## Poisson's ratio and mean nearest-neighbour distance of crystals of space group P4/mmm

For 12 crystals of space group P4/mmm, the Poisson's ratio and mean nearest-neighbour distance were calculated with PBEsol using VASP, and the results are collected below.

\begin{tabular}{lrr}
\hline
crystal & Poisson's ratio & mean nearest-neighbour distance (Å) \\
\hline
SrLa & 0.3074 & 3.7515 \\
ScMnS2 & 0.2669 & 2.5490 \\
KZn4As3 & 0.2987 & 2.6348 \\
Y2BiAs & 0.2505 & 3.0044 \\
TiZnIr2 & 0.3373 & 2.6324 \\
TiNbRu6 & 0.3026 & 2.6922 \\
Pb2TeSe & 0.2626 & 3.1418 \\
LiBi & 0.3408 & 3.1364 \\
ScAlIn2 & 0.2727 & 3.0574 \\
Sc2SbAs & 0.2626 & 2.8131 \\
RhW & 0.2751 & 2.7268 \\
SrHf2SnO6 & 0.2757 & 2.2143 \\
\hline
\end{tabular}

- LiBi has the highest Poisson's ratio in the table, at 0.3408, and Y2BiAs the lowest, at 0.2505.
- No clear link between the Poisson's ratio and the mean nearest-neighbour distance shows up in these results.
- Although the Poisson's ratio is almost the same for ScAlIn2 and SrHf2SnO6, at 0.2727 and 0.2757, the mean nearest-neighbour distance differs clearly: 3.0574 Å against 2.2143 Å.